None of the values in this table are measured. The change in volume per atom, distance to the site's neighbours, gap between filled and empty levels and maximum atomic spin moment of these 10 point defects in crystals that contain tungsten come from r2SCAN+rVV10 calculations carried out in the unnamed plane-wave code.

```
crystal	crystal structure	defect	change in volume (%)	mean distance to neighbours (Å)	gap between filled and empty levels (eV)	max. spin moment of an atom (μB)
W4Te3Se5	Pm	Fe-doped, cell of 24 atoms	0.1	2.552	0.06	2.7
WS2	P6_3/mmc	Fe-doped, cell of 24 atoms	-0.3	2.372	0.00	2.6
WMoSe4	P-6m2	Fe-doped, cell of 24 atoms	-0.1	2.476	0.00	2.6
WSe2	P6_3/mmc	Fe-doped, cell of 24 atoms	-0.1	2.475	0.00	2.5
WO3	P6/mmm	11.1% Mn	-1.2	1.845	0.00	2.4
WMo3Te5S3	Cm	F-doped, cell of 24 atoms	-0.6	2.367	0.15	0.7
WMo3Te7S	Cm	Bi-doped, cell of 48 atoms	0.1	2.862	0.07	0.4
AlWO4	C2/m	B-doped, cell of 36 atoms	2.2	2.033	0.61	0.3
WMo2Te4Se2	P3m1	P-doped, cell of 63 atoms	-0.5	2.372	0.25	0.2
SrWO4	I4_1/amd	12.5% V	-0.5	1.708	0.33	0.2
```

Averaged over the 3 crystals that contain oxygen, the gap between filled and empty levels is 0.31 eV, compared with 0.08 eV for the remaining ones. As a rule, the crystals with a larger gap between filled and empty levels have a smaller maximum atomic spin moment, though the rule is not strict. The tendency does not hold everywhere. Take Fe-doped W4Te3Se5 and Fe-doped WSe2: Fe-doped W4Te3Se5 has the larger gap between filled and empty levels, 0.06 eV against 0.00 eV, but its maximum atomic spin moment of 2.7 μB is larger than the 2.5 μB of Fe-doped WSe2.